# Electron affinity, ionisation energy and net spin moment per atom for films that contain oxygen

For 15 films that contain oxygen, the table shows electron affinity, ionisation energy and net spin moment per atom. These are results of r2SCAN calculations run in the unnamed plane-wave code. The structures had been relaxed beforehand with PBE.

```
crystal             crystal structure                     film  electron affinity (eV)  ionisation energy (eV)  net moment per atom (μB)
Cu2P2O7(110)                     C2/m                   15.6 Å                    6.21                   6.726                     0.182
MgZn3CdCuO6(10-10)                  –  10 Å, Cu at the surface                    5.21                   6.185                     0.083
TiVO4(100)                     Pmn2_1                    4.4 Å                    5.43                   5.734                     0.167
Zn4NiO5(10-10)                      –  14 Å, Ni at the surface                    4.57                   5.670                     0.200
Ni2O3(0001)                      R-3c                    8.8 Å                    4.88                   5.535                     0.400
La2AlFeO6(11-20)                  R-3                   11.1 Å                    4.11                   5.488                     0.500
VO2(001)                       rutile                    4.3 Å                    5.10                   5.345                     0.111
Mg3Zn4Co2O9(010)                    –  15 Å, Co at the surface                    4.57                   5.314                     0.333
HfVO4(110)                          –    7 Å, O at the surface                    5.10                   5.203                     0.167
TiTaO4(110)                    I4_1md                    9.5 Å                    4.31                   4.596                     0.167
MgCoO2(100)                    Pmn2_1                    9.8 Å                    3.22                   4.170                     0.750
Na5La3Sm2O10(110)                   –   8 Å, Sm at the surface                    2.48                   3.486                     0.500
Li2VO3(010)                        Cc                    4.2 Å                    2.64                   3.433                     0.167
Na5La3Dy2O10(110)                   –   8 Å, Dy at the surface                    1.75                   3.105                     0.500
NaFeO2(11-20)                    R-3m                    6.1 Å                    1.80                   2.574                     0.750
```

The 3 crystals that contain sodium have a mean net spin moment per atom of 0.583 μB. The others average 0.269 μB. As a rule, though with exceptions, a crystal with a larger electron affinity here has a smaller net spin moment per atom. Not every pair follows the tendency. Ni2O3(0001) has a larger electron affinity than Li2VO3(010) (4.88 eV and 2.64 eV), but its net spin moment per atom is larger (0.400 μB and 0.167 μB).